Here are 11 films that contain indium. For each one we give the surface energy and mean nearest-neighbour distance, calculated with SevenNet-l3i5 in SevenNet.

```
crystal           crystal structure    film  surface energy (J/m²)  mean nearest-neighbour distance (Å)
YScInN3(110)                   I4mm   4.7 Å                  0.726                               2.2337
AlGaInAs3(11-20)               P3m1   4.2 Å                  0.434                               2.4750
InAgO2(10-10)                  R-3m   3.9 Å                  1.135                               2.0448
AlInSbP(11-20)                  R3m  10.8 Å                  0.540                               2.4912
InBiO3(100)                    Pnma   6.1 Å                  0.594                               2.1363
Sc4InN5(010)                   Immm   6.8 Å                  0.980                               2.2326
Ba3In2O6(101)                I4/mmm  12.4 Å                  0.584                               2.2752
In5AsN4(100)                   Imm2   5.5 Å                  0.841                               2.1658
GaInSb2(11-20)                  R3m  11.2 Å                  0.308                               2.7173
Li3In(110)                    Fm-3m   7.0 Å                  0.509                               2.7469
Sc5InN6(100)                   C2/m  14.4 Å                  2.460                               2.1922
```

Of all crystals here, Sc5InN6(100) has the highest surface energy: 2.460 J/m². GaInSb2(11-20) has the lowest surface energy: 0.308 J/m². In most cases a larger mean nearest-neighbour distance goes with a lower surface energy. The tendency does not always hold. For Sc4InN5(010) the mean nearest-neighbour distance is 2.2326 Å, for InBiO3(100) it is 2.1363 Å. The surface energy of Sc4InN5(010) is 0.980 J/m², which is higher than the 0.594 J/m² of InBiO3(100).